The table below lists the maximum shift of a host atom, outward shift of the neighbours and defect formation energy of 7 gallium vacancies, calculated with PET-OMat-S in UPET 0.3.1.

| crystal | crystal structure | defect | max. shift of a host atom (Å) | mean outward shift of neighbours (Å) | defect formation energy (eV) |
|---|---|---|---|---|---|
| Ga2Se3 | Cc | Ga vacancy (site 2 of 2), cell of 29 atoms | 1.0 | -0.4 | 1.256 |
| Be3Ga | P-6m2 | Ga vacancy, cell of 47 atoms | 0.1 | -0.1 | -0.470 |
| Ga2FeSe4 | P-42m | Ga vacancy, cell of 27 atoms | 0.2 | -0.1 | 2.065 |
| NaGaSe2 | I4/mcm | Ga vacancy, cell of 31 atoms | 0.3 | 0.0 | 4.130 |
| GaCuO2 | P6_3/mmc | Ga vacancy, −1% biaxial strain in the (0001) plane, cell of 31 atoms | 0.1 | 0.1 | 6.403 |
| AlGaO3 | R3c | Ga vacancy, cell of 39 atoms | 0.2 | 0.2 | 8.378 |
| YGa2N3 | P3m1 | Ga vacancy (site 1 of 2), cell of 23 atoms | 0.3 | 0.3 | 6.331 |

The largest outward shift of the neighbours in the set belongs to the Ga vacancy in YGa2N3 (0.3 Å), and the smallest belongs to the Ga vacancy in Ga2Se3 (-0.4 Å). The defect formation energy and the outward shift of the neighbours move largely in step, and a larger outward shift of the neighbours is found mostly among the crystals whose defect formation energy is higher. Among the crystals that break the pattern are the Ga vacancy in Ga2Se3 and the Ga vacancy in Be3Ga, where a higher defect formation energy for the Ga vacancy in Ga2Se3 (1.256 eV against -0.470 eV) goes with a smaller outward shift of the neighbours (-0.4 Å against -0.1 Å). Separating out the 3 crystals that contain selenium gives a mean outward shift of the neighbours of -0.2 Å for that group and 0.1 Å for the remainder.